## Maximum zone-centre phonon frequency without LO shift and density in a set of crystals that contain oxygen

Calculations with PBE+U+D3(BJ)-ATM in the unnamed plane-wave code provide the maximum zone-centre phonon frequency without LO shift and density of 8 crystals that contain oxygen, which are given in the table below.

```
crystal    structure  max. phonon at Γ, no LO shift (cm⁻¹)  density (g/cm³)
BaSc2HfO6        R32                                715.80            6.319
ZnSn3O4         I4mm                                553.31            5.846
ScInCu2O4      P-3m1                                706.75            5.432
BaSc2SnO6        R32                                722.29            5.428
MgZnO2          R-3m                                538.09            5.226
ScAlCu2O4      P-3m1                                743.09            4.757
BaSc2TiO6        R32                                742.54            4.674
V2O5            Pmmn                               1030.47            3.287
```

The maximum zone-centre phonon frequency without LO shift and the density tend to move in opposite directions: where the maximum zone-centre phonon frequency without LO shift is higher, the density is usually lower. Not every pair follows this pattern. For BaSc2HfO6 the maximum zone-centre phonon frequency without LO shift is 715.80 cm⁻¹ and for MgZnO2 it is 538.09 cm⁻¹, so BaSc2HfO6 has the higher maximum zone-centre phonon frequency without LO shift, yet the density of BaSc2HfO6, 6.319 g/cm³, is higher than the 5.226 g/cm³ of MgZnO2. Of the crystals listed, BaSc2HfO6 has the highest density, 6.319 g/cm³, and V2O5 the lowest, 3.287 g/cm³.